The table lists the density of states near the Fermi level and distance to the site's neighbours of 11 point defects in crystals that contain carbon, calculated with HISS in the unnamed plane-wave code.

| crystal | crystal structure | defect | DOS within 0.4 eV of the Fermi level (states/eV per atom) | mean distance to neighbours (Å) |
|---|---|---|---|---|
| Nb2Si3C5 | P3m1 | 16.7% Sb | 0.20 | 2.39 |
| Si6GeC | R3m | Ga-doped, cell of 32 atoms | 0.10 | 2.29 |
| ZrHf2C2 | R-3m | Nb-doped, cell of 35 atoms | 0.38 | 2.32 |
| Ti2AlC | P6_3/mmc | Hf-doped, cell of 32 atoms | 0.26 | 2.20 |
| Ti10Ga6C | P-31m | Zn-doped, cell of 51 atoms | 0.56 | 2.82 |
| Sc2C | CdI2 type | O-doped, cell of 27 atoms | 0.56 | 2.29 |
| HfC | rock salt | Na-doped, cell of 32 atoms | 0.19 | 2.44 |
| Mo2C | P-31m | Si-doped, cell of 27 atoms | 0.41 | 2.41 |
| Nb2GaC | P6_3/mmc | Hf-doped, cell of 32 atoms | 0.30 | 2.22 |
| TaC | rock salt | Sc-doped, cell of 54 atoms | 0.22 | 2.25 |
| YC2 | I4/mmm | B-doped, cell of 24 atoms | 0.21 | 1.38 |

Distance to the site's neighbours and density of states near the Fermi level show no systematic correlation here. Distance to the site's neighbours is almost the same for Ga-doped Si6GeC and Nb-doped ZrHf2C2 (2.29 Å, 2.32 Å), whereas their density of states near the Fermi level values are 0.10 states/eV per atom and 0.38 states/eV per atom. Zn-doped Ti10Ga6C has the largest distance to the site's neighbours in the table (2.82 Å), and B-doped YC2 has the smallest distance to the site's neighbours (1.38 Å).